We ran r2SCAN+D3(BJ) in the unnamed plane-wave code on 7 crystals that contain nitrogen. What came out is the shear modulus, minimum direct gap and elastic constant C11 you see in the table.

```
crystal             shear modulus (GPa)  minimum direct gap (eV)  C11 (GPa)
YSc2GaN4 (I4/mmm)                130.29                    0.886        341
Ca6GaN5 (P6_3/mcm)                35.96                    1.165        160
MgGeN2 (P3m1)                     79.56                    0.706        276
ScN (rock salt)                  173.59                    1.270        435
Sr6GaN5 (P6_3/mcm)                32.24                    0.500        127
YScInN3 (P3m1)                   114.31                    2.393        369
YSc2InN4 (I4/mmm)                130.02                    1.056        353
```

Now compare the minimum direct gap with the elastic constant C11. A larger minimum direct gap mostly comes with a higher elastic constant C11. The trend isn't perfect. Compare Ca6GaN5 with YSc2GaN4. Minimum direct gap: 1.165 eV and 0.886 eV. Elastic constant C11: 160 GPa and 341 GPa. So Ca6GaN5 has the larger minimum direct gap, but its elastic constant C11 is lower.